### Calculated band gaps for crystals of space group Pnma

The band gaps of 7 crystals of space group Pnma, calculated at the GLLB-SC level with GPAW, are listed in the table. The crystal structures had been relaxed beforehand with r2SCAN+D3(BJ). The mean atomic mass column is determined by the formula of each crystal, not by the calculations.

| crystal | band gap (eV) | mean atomic mass (u) |
|---|---|---|
| Sb2S3 | 2.2 | 67.94 |
| AsSI | 2.3 | 77.96 |
| SbSI | 2.8 | 93.57 |
| BiSCl | 3.2 | 92.16 |
| BiSI | 3.2 | 122.65 |
| BiSBr | 3.4 | 106.98 |
| BaI2 | 5.7 | 130.38 |

In most cases, the band gap is larger where the mean atomic mass is higher. This tendency is not followed by SbSI and BiSCl. Although the mean atomic mass of SbSI is higher (93.57 u against 92.16 u), its band gap of 2.8 eV is smaller than the 3.2 eV of BiSCl.